This section collects density, formation energy and volume per atom for 8 crystals of space group C2/m that contain silicon. The values are results of PBEsol calculations carried out with Quantum ESPRESSO 7.5.

```
crystal     density (g/cm³)  formation energy (eV/atom)  volume per atom (Å³)
W3Si4Ge2               10.8                       -0.29                  13.9
TaWSi2Ge2              10.7                       -0.29                  14.6
Zn3Si2GeN6              6.4                       -0.31                   8.9
HfSi3Se8                5.8                       -0.38                  21.2
W2MoSi6                 8.8                       -0.50                  13.3
VMnSi4                  5.1                       -0.52                  11.8
HfSi3S8                 4.0                       -0.65                  17.8
HfSi3O8                 6.1                       -2.88                   8.9
```

The mean formation energy is -0.38 eV/atom for the crystals outside the group of 3 that contain hafnium, and -1.30 eV/atom within that group. The formation energy and the density tend to rise together: a higher formation energy usually comes with a higher density. An exception is found in VMnSi4 and HfSi3O8. The formation energy is -0.52 eV/atom for VMnSi4 and -2.88 eV/atom for HfSi3O8, so VMnSi4 has the higher formation energy, while its density, 5.1 g/cm³, is lower than that of HfSi3O8, 6.1 g/cm³.